For 10 crystals of space group P4/mmm, elastic constant C33 and Debye temperature were calculated with MACE at the MACE-MPA-0 level, and the results are collected below.

| crystal | C33 (GPa) | elastic Debye temperature (K) |
|---|---|---|
| Ca2TiRuO6 | 294 | 568.5 |
| Sr3HfSn2O9 | 293 | 508.0 |
| Rb6BiAs | 14 | 106.3 |
| Mg4PbBi2P2 | 53 | 177.0 |
| HfCrCN | 544 | 592.9 |
| FeNiPd2 | 209 | 391.3 |
| VMoC2 | 671 | 741.2 |
| La2AlNiO6 | 270 | 573.5 |
| BaSnSeO2 | 130 | 323.7 |
| AgRu3 | 226 | 373.8 |

Ranked by Debye temperature, VMoC2 stands at the top with 741.2 K and Rb6BiAs at the bottom with 106.3 K. Crystals with a higher elastic constant C33 mostly have a higher Debye temperature as well, though not in every case. Against this trend, Ca2TiRuO6 has a higher elastic constant C33 than La2AlNiO6 (294 GPa and 270 GPa), but its Debye temperature of 568.5 K is lower than the 573.5 K of La2AlNiO6.